Listed below are the density and mean nearest-neighbour distance of 15 crystals of space group R-3m. The numbers come from calculations with SevenNet-0 as the method and SevenNet as the code. The column of mean atomic mass comes from the formula, not from the calculations.

| crystal | density (g/cm³) | mean nearest-neighbour distance (Å) | mean atomic mass (u) |
|---|---|---|---|
| AgAu | 14.013 | 2.9276 | 152.42 |
| NiRu | 10.550 | 2.5655 | 79.88 |
| CrNi3 | 8.653 | 2.4854 | 57.02 |
| Au2O3F | 8.248 | 2.1214 | 76.82 |
| Al2Mo5 | 8.096 | 2.6958 | 76.24 |
| Al4AgRhRu2 | 7.695 | 2.5599 | 65.11 |
| AlCu4 | 7.538 | 2.5479 | 56.23 |
| CdPb3S4 | 7.054 | 2.9168 | 107.78 |
| NaBiO2 | 7.036 | 2.4657 | 65.99 |
| NiO | 6.590 | 2.1113 | 37.35 |
| AlCu | 5.478 | 2.5987 | 45.26 |
| Li3Ni3TeO8 | 4.877 | 2.0156 | 30.17 |
| Cs2LiCoF6 | 4.588 | 2.1650 | 44.57 |
| NaCrSe2 | 4.585 | 2.6742 | 58.23 |
| VNi4Si10 | 4.566 | 2.3330 | 37.77 |

In most pairs of crystals, the one with the higher density also has the higher mean atomic mass. CrNi3 and CdPb3S4 go against this tendency: CrNi3 has the higher density (8.653 g/cm³ against 7.054 g/cm³), yet its mean atomic mass is lower, 57.02 u against 107.78 u. Comparing CdPb3S4 with CrNi3, the mean atomic mass is larger for CdPb3S4, but the volume per atom is larger as well, 25.4 Å³ against 10.9 Å³. This is why CdPb3S4 is the less dense crystal. A further exception is NiO: its density of 6.590 g/cm³ is higher than that of NaCrSe2 (4.585 g/cm³), yet its mean atomic mass of 37.35 u is lower than that of NaCrSe2, which is 58.23 u. Why is NaCrSe2 less dense than NiO when its atoms are heavier? They take up more room, at 21.1 Å³ per atom against 9.4 Å³. Of all crystals in the table, AgAu has the highest density, at 14.013 g/cm³, and VNi4Si10 the lowest, at 4.566 g/cm³.